Results for oxygen vacancies: outward shift of the neighbours and maximum atomic spin moment

We calculated outward shift of the neighbours and maximum atomic spin moment for 9 oxygen vacancies with r2SCAN+rVV10. The unnamed code was used for all runs. The results are listed below.

| crystal | crystal structure | defect | mean outward shift of neighbours (Å) | max. spin moment of an atom (μB) |
|---|---|---|---|---|
| MnO | R-3m | O vacancy, cell of 27 atoms | -0.069 | 4.2 |
| Mn2O3 | Ia-3 | O vacancy, cell of 39 atoms | -0.035 | 3.7 |
| MgMnTeO6 | P312 | O vacancy, cell of 26 atoms | 0.053 | 2.8 |
| CoMoTeO6 | – | O vacancy (1-fold site), sheet, cell of 35 atoms | -0.018 | 2.6 |
| Mg2VO3 | Immm | O vacancy (site 2 of 2), cell of 47 atoms | -0.021 | 2.3 |
| NbVO5 | Cm | O vacancy (next to 1 Nb and 2 V), cell of 27 atoms | -0.023 | 0.7 |
| Mg6NiO8 | Fm-3m | O vacancy (6-fold site), cell of 59 atoms | 0.151 | 0.5 |
| ZrTi3O8 | P2/m | O vacancy (site 2 of 4), cell of 47 atoms | 0.284 | 0.3 |
| MoO3 | P2_1/m | O vacancy (site 2 of 3), cell of 31 atoms | -0.007 | 0.0 |

The maximum atomic spin moment ranges from 0.0 μB for the O vacancy in MoO3 to 4.2 μB for the O vacancy in MnO. Crystals with a larger maximum atomic spin moment mostly have a smaller outward shift of the neighbours. The tendency does not hold for the O vacancy in MgMnTeO6 and the O vacancy in NbVO5. Here the O vacancy in MgMnTeO6 has the larger maximum atomic spin moment, 2.8 μB against 0.7 μB, but a larger outward shift of the neighbours, 0.053 Å against -0.023 Å. The O vacancy in Mg6NiO8 and the O vacancy in MoO3 also break the trend. The maximum atomic spin moment is larger for the O vacancy in Mg6NiO8: 0.5 μB against 0.0 μB. The outward shift of the neighbours of the O vacancy in Mg6NiO8 is nevertheless larger than that of the O vacancy in MoO3, at 0.151 Å against -0.007 Å.